Summary of ionisation energy and band gap for films that contain silver

This memo collects calculated ionisation energy and band gap for 8 films that contain silver. The calculations were run with r2SCAN in VASP 6.6.1. All calculations used structures that had been relaxed beforehand with PBE.

```
crystal,crystal structure,film,ionisation energy (eV),band gap (eV)
InAgS2(110),I-42d,6.3 Å,6.081,1.80
BaAg2SnSe4(001),I222,12.9 Å,5.011,0.92
AgInTe2(100),P-42_1m,11.0 Å,5.319,0.58
K3Ag2F5(001),–,"14 Å, Ag at the surface",6.355,2.15
Ag2CO3(001),P2_1/m,15.0 Å,6.342,1.07
NaAgO(110),half-Heusler,8.1 Å,3.516,0.29
AgCl(001),rock salt,16.9 Å,5.751,1.53
Li2AgP(0001),P6_3/mmc,7.7 Å,2.103,0.30
```

The largest band gap in the table belongs to K3Ag2F5(001) (2.15 eV), and the smallest belongs to NaAgO(110) (0.29 eV). The band gap and the ionisation energy mostly move in the same direction. A crystal with a larger band gap usually also has a higher ionisation energy. Compare InAgS2(110) and Ag2CO3(001): the band gap is larger for InAgS2(110) (1.80 eV as opposed to 1.07 eV), yet the ionisation energy of InAgS2(110) is lower, at 6.081 eV against 6.342 eV.